For 10 films that contain platinum, the surface energy, work function and mean nearest-neighbour distance given below were calculated at the PBE level using the unnamed code.

| crystal | crystal structure | film | surface energy (J/m²) | work function (eV) | mean nearest-neighbour distance (Å) |
|---|---|---|---|---|---|
| Cu3Pt(111) | Cu3Au type | 10.8 Å | 1.400 | 5.0 | 2.61 |
| Li2Ga4PtRh(10-10) | R-3m | 5.0 Å | 0.922 | 3.9 | 2.57 |
| Ba2AuPtAs2(11-20) | P-6m2 | 8.9 Å | 0.647 | 3.4 | 2.74 |
| PtSi(010) | Pnma | 7.3 Å | 1.409 | 4.9 | 2.39 |
| PtRh(101) | P4/mmm | 20.3 Å | 1.745 | 5.4 | 2.74 |
| PtSb2(10-10) | P-3m1 | 3.5 Å | 0.582 | 4.8 | 2.62 |
| PdPtSi(10-10) | P-62m | 22.4 Å | 1.523 | 4.8 | 2.44 |
| Pt3Te4(10-11) | R-3m | 6.9 Å | 0.580 | 4.7 | 2.62 |
| PdPt5Si3(100) | C2 | 18.4 Å | 1.341 | 5.2 | 2.45 |
| CuPt(11-20) | R-3m | 5.5 Å | 1.867 | 5.1 | 2.59 |

The largest work function in the table belongs to PtRh(101) (5.4 eV). The smallest belongs to Ba2AuPtAs2(11-20) (3.4 eV). As a rule, though not without exception, the crystals with a higher surface energy also show a larger work function. The tendency does not hold for PdPtSi(10-10) compared with PdPt5Si3(100). Although the surface energy of PdPtSi(10-10) is higher, 1.523 J/m² as opposed to 1.341 J/m², its work function of 4.8 eV is smaller than the 5.2 eV of PdPt5Si3(100).